# Calculated bulk modulus and elastic constant C44 for a set of crystals of space group P-62m

The bulk modulus and elastic constant C44 of 18 crystals of space group P-62m were determined by PET-MAD-S 1.6 calculations in UPET and are presented below.

| crystal | bulk modulus (GPa) | C44 (GPa) |
|---|---|---|
| Y3SiF5 | 61.5 | 9.6 |
| Na2V3TeS6 | 64.8 | 10.1 |
| Ga2InAu3C3 | 120.5 | 24.8 |
| NaScAg2As2 | 60.9 | 28.0 |
| ZrVRu | 146.2 | 30.5 |
| NaScAg2P2 | 68.8 | 34.3 |
| CaZrAg2Pb2 | 68.4 | 35.5 |
| Ca3Ag3SbP2 | 61.3 | 38.3 |
| LaGaPt | 82.5 | 40.3 |
| YAgSi | 84.5 | 62.4 |
| TaP | 142.8 | 89.9 |
| Ta3V7C6 | 242.4 | 93.0 |
| TiRuC | 264.8 | 141.0 |
| ZrHf5N6 | 215.0 | 155.8 |
| Ta2WN3 | 328.5 | 174.4 |
| TaN | 277.1 | 182.9 |
| Ta5NbN6 | 277.0 | 187.2 |
| TaNb4VN6 | 269.3 | 199.7 |

Among the crystals considered, TaNb4VN6 has the highest elastic constant C44 (199.7 GPa), while Y3SiF5 has the lowest (9.6 GPa). The bulk modulus generally follows the elastic constant C44, being higher in crystals whose elastic constant C44 is higher. One departure from the trend concerns Ca3Ag3SbP2 and Ga2InAu3C3: the elastic constant C44 of Ca3Ag3SbP2 is higher (38.3 GPa versus 24.8 GPa), yet its bulk modulus (61.3 GPa) is lower than that of Ga2InAu3C3 (120.5 GPa). Separating the 5 crystals that contain nitrogen from the rest gives mean elastic constant C44 values of 180.0 GPa and 49.1 GPa, respectively.

The present calculations do not address whether each of these crystals can be prepared, and certain of them are purely hypothetical.